This table holds the degree of spin polarisation near the Fermi level and net spin moment per atom for 6 crystals that contain vanadium. None of it is measured: the numbers were computed with LDA, using CP2K 2026.2. Keep in mind that the geometries were taken from an r2SCAN relaxation done beforehand. Keep in mind that the mean atomic mass is fixed by the formula and is not an output of the calculations.

```
crystal   structure  mean atomic mass (u)  degree of spin polarisation (%)  net moment per atom (μB)
VO2        P4_2/mnm                  27.6                             83.3                      0.32
V3Si       P6_3/mmc                  45.2                              4.0                      0.06
VO2          rutile                  27.6                             83.9                      0.33
RbV2SbO6      I-42m                  40.5                              0.5                      0.05
RbV2BiO6      I-42m                  49.2                              0.8                      0.06
V3Ge       P6_3/mmc                  56.4                              3.4                      0.05
```

On the whole, the degree of spin polarisation near the Fermi level goes up as the net spin moment per atom goes up. Expect some exceptions. Take RbV2BiO6 (net spin moment per atom 0.06 μB, degree of spin polarisation near the Fermi level 0.8 %) and V3Ge (net spin moment per atom 0.05 μB, degree of spin polarisation near the Fermi level 3.4 %). The first has the larger net spin moment per atom, but its degree of spin polarisation near the Fermi level is lower, which goes against the trend. The highest degree of spin polarisation near the Fermi level belongs to VO2 (rutile), with 83.9 %, and the lowest degree of spin polarisation near the Fermi level to RbV2SbO6, with 0.5 %.